The following table contains 8 films that contain platinum. For each, the mean nearest-neighbour distance and density of states near the Fermi level were computed with PBEsol in GPAW 26.7.0.

```
crystal          crystal structure                     film  mean nearest-neighbour distance (Å)  DOS within 0.2 eV of the Fermi level (states/eV per atom)
CoPtSi2(010)                Pmc2_1                   17.7 Å                               2.2896                                                      0.293
Al2CoPt(010)                Pmc2_1                   20.6 Å                               2.4294                                                      0.686
Al3Pt2(10-10)                P-3m1                    7.3 Å                               2.4683                                                      0.273
Sc2Pt3Si2(010)                Pbam                    8.7 Å                               2.5287                                                      0.485
ScHfPt3Si2(010)                  –   9 Å, Hf at the surface                               2.5440                                                      0.398
Al2Pt3Ge(110)                    –  13 Å, Ge at the surface                               2.6016                                                      0.385
TaAl2Pt(010)                Pmc2_1                   17.0 Å                               2.6731                                                      0.662
PtSn(10-10)              NiAs type                   10.7 Å                               2.6989                                                      0.413
```

The mean nearest-neighbour distance and the density of states near the Fermi level do not appear to be related in any systematic way here. Of the crystals in the table, Al2CoPt(010) has the highest density of states near the Fermi level at 0.686 states/eV per atom, and Al3Pt2(10-10) the lowest at 0.273 states/eV per atom.